All values in the table come from rMS-RPBEl calculations in VASP, and they cover the density of states near the Fermi level, maximum atomic spin moment and degree of spin polarisation near the Fermi level of 7 crystals that contain cobalt. All structures had been relaxed beforehand with PBEsol.

| crystal | DOS within 0.2 eV of the Fermi level (states/eV per atom) | max. spin moment of an atom (μB) | degree of spin polarisation (%) |
|---|---|---|---|
| TiCo (CsCl type) | 0.64 | 1.15 | 64 |
| CoPd (Pmma) | 0.71 | 2.07 | 62 |
| AlCoCuRu (P4mm) | 0.90 | 1.24 | 44 |
| Fe2CoGe (F-43m) | 0.42 | 2.70 | 38 |
| Co2NiRh (Pmm2) | 0.74 | 1.96 | 34 |
| FeCoNiPt (Pmmm) | 0.43 | 3.03 | 18 |
| FeCoPdPt (Pmmm) | 0.43 | 3.19 | 16 |

Broadly speaking, a crystal with a higher degree of spin polarisation near the Fermi level has a smaller maximum atomic spin moment, but the pattern is not strict. Against this, CoPd has a higher degree of spin polarisation near the Fermi level than AlCoCuRu (62 % against 44 %), while its maximum atomic spin moment is larger: 2.07 μB against 1.24 μB.

On average, the maximum atomic spin moment is 2.97 μB for the 3 crystals that contain iron and 1.60 μB for the others. Of all the crystals here, FeCoPdPt has the largest maximum atomic spin moment (3.19 μB) and TiCo the smallest (1.15 μB).